## Calculated density and volume per atom of crystals of space group F-43m

For 6 crystals of space group F-43m, the density and volume per atom listed here were calculated with PBE, using the unnamed plane-wave code. Only the mean atomic mass was not calculated, since it follows directly from the formula.

```
crystal  mean atomic mass (u)  density (g/cm³)  volume per atom (Å³)
Rh8H                     91.6             11.8                 12.92
PtBH4                    35.0              7.6                  7.64
SnAs2                    89.5              5.8                 25.50
Al2Co                    37.6              4.0                 15.78
Ca2Cu5                   56.8              3.7                 25.73
Mg2Se                    42.5              2.8                 25.64
```

In general, a larger volume per atom goes with a lower density, though not in every case. One exception is Rh8H: its volume per atom is larger than that of PtBH4 (12.92 Å³ against 7.64 Å³), yet its density, 11.8 g/cm³, is higher than that of PtBH4, 7.6 g/cm³. The higher density of Rh8H compared with PtBH4 comes from its heavier atoms, with a mean atomic mass of 91.6 u against 35.0 u, which more than offsets its larger volume per atom. Between PtBH4 and Ca2Cu5 lies the full spread in volume per atom, from 7.64 Å³ to 25.73 Å³.

Calculations with PBE usually overestimate volumes slightly compared with measurement, so the densities are slightly too low.